Data for crystals of space group P4_2/mmc: elastic constant C13, elastic constant C44 and bulk modulus

For 7 crystals of space group P4_2/mmc, the elastic constant C13, elastic constant C44 and bulk modulus were calculated with PBEsol, using the unnamed code. The values are given in the table below.

```
crystal     C13 (GPa)  C44 (GPa)  bulk modulus (GPa)
AlWMo2          127.1      113.9              249.27
ReW3            193.4      107.5              331.34
BaSrHfPbO6       74.7       68.8              146.37
PtSe            114.5       17.6              120.03
SrAgAs           20.1        5.3               40.08
LiPbP            28.7        4.3               39.12
AgPbAs           34.2        3.4               46.34
```

In this set, the bulk modulus is highest for ReW3 and lowest for LiPbP, with values of 331.34 GPa and 39.12 GPa. As a rule, the crystals with the higher bulk modulus are also those with the higher elastic constant C13. An exception is found in BaSrHfPbO6 and PtSe: BaSrHfPbO6 has the higher bulk modulus of the two (146.37 GPa against 120.03 GPa), yet its elastic constant C13 is lower than that of PtSe (74.7 GPa against 114.5 GPa). For the 3 crystals that contain lead, the mean bulk modulus is 77.28 GPa. For the remaining crystals it is 185.18 GPa.